## Density of states near the Fermi level, mean nearest-neighbour distance, surface energy and work function for a set of films with (110) faces that contain nitrogen

Below are density of states near the Fermi level, mean nearest-neighbour distance, surface energy and work function for 16 films with (110) faces that contain nitrogen, as obtained from calculations with PBEsol in Quantum ESPRESSO.

| crystal | crystal structure | film | DOS within 0.2 eV of the Fermi level (states/eV per atom) | mean nearest-neighbour distance (Å) | surface energy (J/m²) | work function (eV) |
|---|---|---|---|---|---|---|
| TiN(110) | rock salt | 10.4 Å | 0.45 | 2.0423 | 3.009 | 3.217 |
| Ti2N(110) | I4_1/amd | 5.8 Å | 0.99 | 1.9687 | 3.002 | 3.338 |
| ZrN(110) | rock salt | 11.2 Å | 0.40 | 2.2083 | 2.891 | 2.861 |
| Hf2CN(110) | P4/mmm | 4.6 Å | 0.32 | 2.1927 | 1.967 | 2.748 |
| ZrTaCN(110) | P4/mmm | 4.5 Å | 0.47 | 2.1489 | 1.850 | 2.919 |
| ZrNbCN(110) | P4/mmm | 4.5 Å | 0.44 | 2.1399 | 1.723 | 2.889 |
| InN(110) | rock salt | 11.5 Å | 0.17 | 2.2709 | 1.684 | 4.503 |
| ZrHfN2(110) | P4/mmm | 11.3 Å | 0.32 | 2.2176 | 1.638 | 2.372 |
| ZrHf2Ti2N5(110) | I4/mmm | 4.4 Å | 0.51 | 2.1267 | 1.628 | 2.801 |
| HfTi2N3(110) | I4/mmm | 8.7 Å | 0.46 | 2.0551 | 1.557 | 2.545 |
| ZrTi3N4(110) | P4/mmm | 4.3 Å | 0.46 | 2.0767 | 1.506 | 2.559 |
| Ti2NbN3(110) | I4/mmm | 8.6 Å | 0.48 | 2.0642 | 1.426 | 2.999 |
| Ti2VN3(110) | I4/mmm | 8.3 Å | 0.59 | 2.0086 | 1.386 | 3.137 |
| ZrCrN2(110) | P4/mmm | 8.8 Å | 0.36 | 2.1024 | 1.327 | 2.951 |
| YSc4N5(110) | I4/mmm | 6.9 Å | 0.02 | 2.1923 | 1.187 | 3.274 |
| YSc2N3(110) | I4/mmm | 9.3 Å | 0.02 | 2.2052 | 1.091 | 3.254 |

Surface energy and density of states near the Fermi level show no consistent connection in these data. TiN(110) has the highest surface energy, at 3.009 J/m². YSc2N3(110) has the lowest, at 1.091 J/m². With almost equal surface energy values, 3.009 J/m² for TiN(110) and 3.002 J/m² for Ti2N(110), the two differ clearly in density of states near the Fermi level: 0.45 states/eV per atom against 0.99 states/eV per atom.